The table below gives calculated volume per atom and formation energy for 18 crystals of space group Pm, obtained with PBEsol as implemented in the unnamed code. Please note that the mean atomic mass is fixed by the formula alone and is not one of the calculated quantities. The calculations say nothing about whether all of these crystals can be made. Some have only ever been proposed in theory.

```
crystal        mean atomic mass (u)  volume per atom (Å³)  formation energy (eV/atom)
Li2SeC2SN2                    22.12                21.710                     -0.2672
MnCo3B4                       34.37                 7.659                     -0.4546
HfSiGe2O8                     39.99                 9.771                     -2.3611
BiSbP2O8                      43.39                13.440                     -1.9691
V3Mn3Si2                      46.73                11.414                     -0.4784
BiSbAs2O8                     50.71                14.717                     -1.3238
ZrHf2TiO8                     52.01                11.093                     -3.3943
Ni3PtSi2Ge2                   71.57                13.256                     -0.5125
Ni6Ir2Si3Ge                   74.46                11.650                     -0.5308
SiGe18Pb                      77.13                23.456                      0.0490
Ni2Cu3AgSn2                   81.66                14.013                     -0.0391
ZrHf4Ti2IrSi8                 82.36                15.781                     -0.7867
Hf2TiTaSi4                    87.27                15.696                     -0.7725
SiGe3Sn4                      90.10                28.107                      0.0486
CoCuAg4Sn2                    98.92                16.574                      0.0985
Hf3Ni4Si                      99.79                14.604                     -0.5203
Ge5SnTe6                     103.95                27.149                     -0.1199
MgCd5Te6                     112.66                34.031                     -0.4527
```

In most cases, the entries with a larger volume per atom are also those with a higher mean atomic mass. Li2SeC2SN2 and Ni6Ir2Si3Ge go against this tendency. The volume per atom of Li2SeC2SN2 is larger (21.710 Å³ compared with 11.650 Å³), but its mean atomic mass, at 22.12 u, is lower than the 74.46 u of Ni6Ir2Si3Ge. BiSbAs2O8 and Hf3Ni4Si have nearly the same volume per atom (14.717 Å³ and 14.604 Å³) but clearly different values of mean atomic mass (50.71 u and 99.79 u).